The values in this table come from PBE calculations in GPAW 26.7.0 and cover the band gaps of 11 crystals of space group Imm2 that contain phosphorus. The crystal structures come from a prior relaxation with PBEsol. The calculations do not produce the mean atomic mass. It comes directly from the chemical formula. With PBE, calculated band gaps typically fall short of measured ones.

```json
[
  {"crystal": "Al2Ga3P5", "mean atomic mass (u)": 41.8, "band gap (eV)": 1.62},
  {"crystal": "Al7GaAs6P2", "mean atomic mass (u)": 48.1, "band gap (eV)": 1.26},
  {"crystal": "Al2GaAs2P", "mean atomic mass (u)": 50.8, "band gap (eV)": 1.47},
  {"crystal": "Ga3As2P", "mean atomic mass (u)": 65.0, "band gap (eV)": 0.98},
  {"crystal": "AlIn2AsP2", "mean atomic mass (u)": 65.6, "band gap (eV)": 1.07},
  {"crystal": "Al3BiAsP", "mean atomic mass (u)": 66.0, "band gap (eV)": 0.70},
  {"crystal": "GaIn2AsP2", "mean atomic mass (u)": 72.7, "band gap (eV)": 0.60},
  {"crystal": "TaNbP2", "mean atomic mass (u)": 84.0, "band gap (eV)": 0.00},
  {"crystal": "Ga3BiAsP", "mean atomic mass (u)": 87.3, "band gap (eV)": 0.00},
  {"crystal": "In3BiAsP", "mean atomic mass (u)": 109.9, "band gap (eV)": 0.00},
  {"crystal": "Ta2AsP", "mean atomic mass (u)": 116.9, "band gap (eV)": 0.00}
]
```

In general, the band gap falls as the mean atomic mass rises, although not in every case. Al2GaAs2P departs from this tendency: its mean atomic mass is higher than that of Al7GaAs6P2 (50.8 u against 48.1 u), yet its band gap is larger (1.47 eV against 1.26 eV). Among the 5 crystals that contain aluminium, the mean band gap is 1.22 eV, against 0.26 eV for all other entries.